Table of volume per atom and maximum zone-centre phonon frequency without LO shift for crystals that contain strontium

This table holds calculated volume per atom and maximum zone-centre phonon frequency without LO shift for 8 crystals that contain strontium, obtained with MACE-MPA-0 in MACE 0.3.16.

```
crystal       structure  volume per atom (Å³)  max. phonon at Γ, no LO shift (cm⁻¹)
Sr2ZrPbO6        P4/mmm                  15.2                                   701
SrAl2B2Se7          R32                  31.4                                   690
Sr2ZrSnO6          Pmm2                  14.3                                   734
SrCuP          P6_3/mmc                  20.9                                   238
Sr2HfTiO6          P4mm                  13.4                                   789
SrLi2TaNbSe7       Cmmm                  23.2                                   321
BaSrAs4O12         P2/m                  13.6                                   713
SrHf2PbO6         Fm-3m                  14.3                                   808
```

As a tendency, crystals with a larger volume per atom showed a lower maximum zone-centre phonon frequency without LO shift. One exception was SrAl2B2Se7: its volume per atom was larger than that of SrCuP (31.4 Å³ against 20.9 Å³), yet its maximum zone-centre phonon frequency without LO shift was higher (690 cm⁻¹ against 238 cm⁻¹). For the crystals that contain oxygen, 5 in all, the mean volume per atom came to 14.2 Å³. The others averaged 25.2 Å³.